## Calculated densities of states near the Fermi level of crystals that contain germanium

Calculations with MS2 in GPAW gave the densities of states near the Fermi level shown below for 12 crystals that contain germanium. Structural relaxation was done separately, with PBEsol, prior to these calculations. Mean atomic mass is derived from the formula, not from the calculations.

```
crystal	mean atomic mass (u)	DOS within 0.2 eV of the Fermi level (states/eV per atom)
Hf3Ge2 (P4/mbm)	136.1	0.667
GeSnPb3C3 (Pm)	106.1	0.174
GeSn (P-3m1)	95.7	0.226
HfSiGe (F222)	93.1	0.307
LiAg2Ge (Heusler)	73.8	0.239
Li2AuGe (F-43m)	70.9	0.251
Ni4SiGe3 (Pm)	60.1	0.281
Fe3Ge (Cu3Au type)	60.0	0.531
Si3Ge2PbC2 (Amm2)	57.6	0.226
Ti3Co3SiGe2 (P-6)	54.9	0.642
TiSiGe (F222)	49.5	0.346
Si4GeC (P3m1)	32.8	0.082
```

For these crystals, the density of states near the Fermi level is not a useful indicator of the mean atomic mass. Hf3Ge2 has the highest density of states near the Fermi level in the table, 0.667 states/eV per atom, and Si4GeC the lowest, 0.082 states/eV per atom.